**Table of volume per atom, density and lattice parameter c for crystals of space group Pnnm**

18 crystals of space group Pnnm. Columns: volume per atom, density and lattice parameter c. Values calculated with LDA, run in GPAW. Note on mean atomic mass: derived from the formula only.

```
crystal  volume per atom (Å³)  mean atomic mass (u)  density (g/cm³)   c (Å)
OsSb2                    20.7                 144.6             11.6  3.1763
OsAs2                    16.5                 113.4             11.4  2.9886
OsSe2                    17.8                 116.1             10.8  3.7667
OsP2                     14.3                  84.1              9.7  2.8937
RuAs2                    16.2                  83.6              8.5  2.9490
Co2C                      8.6                  43.3              8.3  2.8280
RuSe2                    17.6                  86.3              8.2  3.7192
MnCrTe2                  18.9                  90.5              7.9  3.8460
FeAs2                    14.4                  68.6              7.9  2.8248
MnZnTe2                  20.2                  93.9              7.7  4.1610
FeSe2                    15.5                  71.3              7.6  3.5182
NiAs2                    15.6                  69.5              7.4  3.5181
CuSe2                    18.3                  73.8              6.7  3.6807
RuB4                      7.9                  28.9              6.1  3.0680
FeP2                     12.1                  39.3              5.4  2.6743
FeS2                     12.7                  40.0              5.2  3.3216
CrB4                      7.1                  19.0              4.5  2.8054
CdCl2                    23.0                  61.1              4.4  3.8184
```

In most rows a larger volume per atom goes with a larger lattice parameter c. OsSb2 and RuSe2 go against the trend. Volume per atom: 20.7 Å³ and 17.6 Å³. Lattice parameter c: 3.1763 Å and 3.7192 Å, so the lattice parameter c of OsSb2 is smaller. Lattice parameter c along the group: OsP2 2.8937 Å, OsAs2 2.9886 Å, OsSb2 3.1763 Å. Rising at every step.